Below are the densities of states near the Fermi level of 8 crystals that contain zirconium. These were computed, not measured. We used PBE+D3(BJ) as run in GPAW. No calculation was needed for the mean atomic mass. The formula fixed it.

```
crystal    structure  mean atomic mass (u)  DOS within 0.2 eV of the Fermi level (states/eV per atom)
ZrWTeSe3        P3m1                106.60                                                      0.504
ZrTaSe4         P2/m                 98.01                                                      0.370
ZrTaS4          P2/m                 66.74                                                      0.344
ZrSn2Se6        C2/m                 89.16                                                      0.132
ZrWSe4          P2/m                 98.49                                                      0.518
ZrWTe2Se2       P3m1                114.70                                                      0.454
ZrMoPBr         Pmm2                 74.51                                                      0.492
ZrTaTe4         P2/m                130.43                                                      0.536
```

The density of states near the Fermi level ranged from 0.132 states/eV per atom for ZrSn2Se6 to 0.536 states/eV per atom for ZrTaTe4. Density of states near the Fermi level and mean atomic mass tended to rise together. A higher density of states near the Fermi level usually came with a higher mean atomic mass. ZrWSe4 went against this. Its density of states near the Fermi level was higher than that of ZrWTe2Se2 (0.518 states/eV per atom against 0.454 states/eV per atom). Yet its mean atomic mass was lower: 98.49 u against 114.70 u. Another case went against the trend. We compared ZrMoPBr with ZrTaSe4. The density of states near the Fermi level was higher for ZrMoPBr (0.492 states/eV per atom against 0.370 states/eV per atom). The mean atomic mass of ZrMoPBr was lower than that of ZrTaSe4, though (74.51 u against 98.01 u).